We calculate the maximum shift of a host atom, defect formation energy, outward shift of the neighbours and density of states near the Fermi level of 8 point defects in crystals that contain tantalum with PBE in VASP 6.6.1 and collect the values in the table below.

\begin{tabular}{lrrrrrr}
\hline
crystal & crystal structure & defect & max. shift of a host atom (Å) & defect formation energy (eV) & mean outward shift of neighbours (Å) & DOS within 0.4 eV of the Fermi level (states/eV per atom) \\
\hline
TaSiC2 & P3m1 & Si-on-Ta antisite (site 2 of 2), cell of 32 atoms & 0.214 & 0.574 & -0.193 & 0.305 \\
TaNbN2 & Pmm2 & Ta-on-Nb antisite, cell of 32 atoms & 0.011 & 0.057 & -0.010 & 0.084 \\
TaNbC2 & P-6m2 & Ta-on-Nb antisite, cell of 32 atoms & 0.010 & -0.100 & -0.010 & 0.227 \\
Ta5Si3 & P6\_3/mcm & Si vacancy, cell of 31 atoms & 0.271 & 2.092 & -0.004 & 0.637 \\
TaNbN & Cm & N vacancy (site 2 of 2), cell of 26 atoms & 0.032 & 3.509 & 0.010 & 0.474 \\
TaW & CsCl type & Ta-on-W antisite, cell of 32 atoms & 0.027 & 0.378 & 0.027 & 0.762 \\
TaRu3 & Cu3Au type & Ta-on-Ru antisite, cell of 32 atoms & 0.147 & 1.017 & 0.048 & 1.079 \\
TaVC & P3m1 & C vacancy, cell of 26 atoms & 0.104 & 2.704 & 0.066 & 0.650 \\
\hline
\end{tabular}

Crystals with a higher density of states near the Fermi level mostly have a larger outward shift of the neighbours as well. The Si-on-Ta antisite in TaSiC2 and the Ta-on-Nb antisite in TaNbN2 go against this tendency: the Si-on-Ta antisite in TaSiC2 has the higher density of states near the Fermi level (0.305 states/eV per atom against 0.084 states/eV per atom), yet its outward shift of the neighbours is smaller (-0.193 Å against -0.010 Å). The outward shift of the neighbours peaks at 0.066 Å for the C vacancy in TaVC and bottoms out at -0.193 Å for the Si-on-Ta antisite in TaSiC2.

We treat the defects as neutral and take the pure elements as the source and sink of exchanged atoms.